## Computed band gaps of selected crystals of space group P-1

Listed here are 12 crystals of space group P-1 with their band gaps. The values were calculated with PBEsol, using GPAW. All structures used here had first been relaxed with PBE. Mean atomic masses are derived from the formulae, not from the calculations.

| crystal | band gap (eV) | mean atomic mass (u) |
|---|---|---|
| TaNbRe2Si8 | 0.0 | 73 |
| CoCuP4 | 0.0 | 41 |
| MnCuO2 | 0.8 | 38 |
| Ag2CO3 | 1.0 | 46 |
| Na4SeO5 | 1.2 | 25 |
| Na2NiH4Se2O10 | 1.2 | 22 |
| SiGe2SnO8 | 1.4 | 35 |
| MgAs2H4O8 | 3.4 | 20 |
| CaAs2H4O8 | 3.7 | 21 |
| SrAs2H4O8 | 3.7 | 25 |
| MgMoH2O5 | 3.9 | 22 |
| MgWH2O5 | 4.6 | 32 |

As a rule, though not without exceptions, the crystals whose mean atomic mass is higher have the smaller band gap. The tendency does not hold for MgWH2O5 and MgAs2H4O8. With a mean atomic mass of 32 u, MgWH2O5 exceeds MgAs2H4O8 (20 u), while its band gap of 4.6 eV is larger than the 3.4 eV of MgAs2H4O8.

Calculations with PBEsol usually underestimate band gaps relative to measured values.